### Computed density and lattice parameter a for crystals of the Cu3Au type

Below are 10 crystals of the Cu3Au type. The density and lattice parameter a shown for them are PBE+D4 results from VASP. The mean atomic mass is not a calculated result. It follows directly from the formula.

```json
[
  {"crystal": "W3Bi", "density (g/cm³)": 17.9, "a (Å)": 4.13, "mean atomic mass (u)": 190},
  {"crystal": "Tl3Cu", "density (g/cm³)": 11.4, "a (Å)": 4.62, "mean atomic mass (u)": 169},
  {"crystal": "GdIn3", "density (g/cm³)": 8.5, "a (Å)": 4.60, "mean atomic mass (u)": 125},
  {"crystal": "In3Se", "density (g/cm³)": 6.8, "a (Å)": 4.70, "mean atomic mass (u)": 106},
  {"crystal": "ScRu3", "density (g/cm³)": 9.8, "a (Å)": 3.90, "mean atomic mass (u)": 87},
  {"crystal": "ScGa3", "density (g/cm³)": 6.4, "a (Å)": 4.04, "mean atomic mass (u)": 64},
  {"crystal": "FeNi3", "density (g/cm³)": 8.9, "a (Å)": 3.51, "mean atomic mass (u)": 58},
  {"crystal": "Ni3Si", "density (g/cm³)": 8.1, "a (Å)": 3.47, "mean atomic mass (u)": 51},
  {"crystal": "ScAl3", "density (g/cm³)": 3.1, "a (Å)": 4.06, "mean atomic mass (u)": 31},
  {"crystal": "AlC3", "density (g/cm³)": 3.1, "a (Å)": 3.24, "mean atomic mass (u)": 16}
]
```

In3Se has the largest lattice parameter a here, 4.70 Å. AlC3 has the smallest, 3.24 Å. The mean atomic mass and the lattice parameter a tend to move together. A higher mean atomic mass usually comes with a larger lattice parameter a. There can be exceptions. Compare W3Bi with In3Se. The mean atomic mass is 190 u for W3Bi and 106 u for In3Se. The lattice parameter a is 4.13 Å for W3Bi and 4.70 Å for In3Se. So here the trend breaks, since the lattice parameter a of W3Bi is smaller.